The table below lists the Young's modulus, mean nearest-neighbour distance and minimum direct gap of 8 crystals that contain bromine, all calculated with PBE+D3(BJ) in VASP 6.6.1.

```
crystal            Young's modulus (GPa)  mean nearest-neighbour distance (Å)  minimum direct gap (eV)
BiSbBr6 (R3)                       14.86                               2.8329                     2.38
MgBr2 (CdI2 type)                  28.58                               2.6701                     4.38
Sn2I3Br (P3m1)                     18.05                               3.1260                     1.69
NbAlBr2N2 (Pm)                     61.03                               2.1880                     1.96
MgBr2 (R-3m)                       28.40                               2.6709                     4.40
BiSbBr6 (C2)                       14.48                               2.8346                     2.29
Cd2BrCl3 (P3m1)                    25.84                               2.6825                     2.86
CdHgBr4 (C2/m)                     20.13                               2.8084                     2.03
```

The highest Young's modulus in the table belongs to NbAlBr2N2 (61.03 GPa), the lowest Young's modulus to BiSbBr6 (C2) (14.48 GPa). On the whole, the Young's modulus and the mean nearest-neighbour distance move in opposite directions: a higher Young's modulus tends to come with a smaller mean nearest-neighbour distance. Sn2I3Br and BiSbBr6 (R3) go the other way. Although the Young's modulus of Sn2I3Br (18.05 GPa) is higher than that of BiSbBr6 (R3) (14.86 GPa), the mean nearest-neighbour distance of Sn2I3Br (3.1260 Å) is larger than that of BiSbBr6 (R3) (2.8329 Å).